### Results for crystals of space group P6_3/mmc: net spin moments per atom

For 7 crystals of space group P6_3/mmc, the net spin moments per atom were calculated with SIESTA at the LDA level. The results are given in the table. All structures had been relaxed previously, using r2SCAN. Unlike the other quantities, the mean atomic mass follows from the composition alone and was not obtained from the calculations.

\begin{tabular}{lrr}
\hline
crystal & mean atomic mass (u) & net moment per atom (μB) \\
\hline
CsCoCl3 & 59.64 & 0.599 \\
CoCu3 & 62.39 & 0.330 \\
SrMnO3 & 38.11 & 0.589 \\
CoPd3 & 94.55 & 0.772 \\
BaMnO3 & 48.05 & 0.589 \\
CoNi3 & 58.75 & 0.909 \\
TiAg3 & 92.87 & 0.233 \\
\hline
\end{tabular}

The mean atomic mass and the net spin moment per atom appear to be unrelated within this set.